Results for crystals of space group P3m1: density and mean nearest-neighbour distance

For 15 crystals of space group P3m1, we calculated the density and mean nearest-neighbour distance with PET-OMat-S, using UPET 0.3.1. The results are collected in the table. Unlike the other columns, the mean atomic mass comes straight from the formula and not from the calculations.

```
crystal,density (g/cm³),mean nearest-neighbour distance (Å),mean atomic mass (u)
HgPb5TeSe5,6.58,2.999,146.6
AuBiTe2,7.25,2.894,165.3
InCuAg,9.05,2.746,95.4
Al2Cu2Ag2Au3,11.47,2.655,109.7
MnCuPt,12.31,2.611,104.5
In2Ni2Ag,8.63,2.607,91.0
Co7Rh3,10.01,2.500,72.1
FeNi4Pt,11.18,2.494,80.9
NiTeSe,7.19,2.490,88.4
Al2GaSbP2,3.61,2.427,51.2
AlInAsP3,3.68,2.410,51.6
AlGa2InP4,3.78,2.408,50.6
Si6Ge5C,3.78,2.287,45.3
NbWCN,11.48,2.215,75.7
Ga4AsN3,5.78,2.035,49.5
```

If you compare the mean nearest-neighbour distance and the mean atomic mass column, you will see that a larger mean nearest-neighbour distance mostly goes with a higher mean atomic mass. One exception is Al2GaSbP2, whose mean nearest-neighbour distance of 2.427 Å is larger than the 2.215 Å of NbWCN, whilst its mean atomic mass, 51.2 u, is lower than 75.7 u. Keep in mind that these results do not show whether every crystal here can actually be made, and some are known only from calculations.